Table of electron affinity, ionisation energy and minimum direct gap for films with (100) faces

This table holds calculated electron affinity, ionisation energy and minimum direct gap for 10 films with (100) faces, obtained with PBE0@PBE in GPAW. All structures had first been relaxed with PBE.

```
crystal             crystal structure                    film  electron affinity (eV)  ionisation energy (eV)  minimum direct gap (eV)
AlNO4(100)                        I-4                   6.9 Å                   3.592                   8.738                      5.1
SiGeO4(100)                      Cmmm                  12.3 Å                   4.783                   9.856                      5.1
ZrHfO4(100)                      P2_1                  15.3 Å                   2.715                   8.810                      6.1
Al2BN3(100)                    Cmc2_1                   8.9 Å                   1.536                   6.138                      4.6
NbSi2BiO8(100)                  I-4m2                   3.4 Å                   4.041                   7.843                      3.8
Li2CN2(100)                    I4/mmm                   7.4 Å                   0.864                   6.156                      5.3
Al2SeS(100)                    Pmn2_1                   9.4 Å                   3.547                   5.980                      2.7
Cs3Na6B3Se2O7(100)                  –  9 Å, Se at the surface                   1.160                   4.600                      3.7
SrCaH4(100)                    Pmn2_1                   3.7 Å                   0.872                   6.181                      5.4
AlGa2As3(100)                    Imm2                  10.2 Å                   3.604                   5.812                      2.6
```

Crystals with a larger minimum direct gap mostly had a higher ionisation energy as well. One exception was SrCaH4(100): its minimum direct gap was larger than that of SiGeO4(100) (5.4 eV against 5.1 eV), yet its ionisation energy was lower (6.181 eV against 9.856 eV). Another pair that did not follow the tendency was Li2CN2(100) and NbSi2BiO8(100). Li2CN2(100) had the larger minimum direct gap (5.3 eV versus 3.8 eV), but its ionisation energy was lower, at 6.156 eV against 7.843 eV.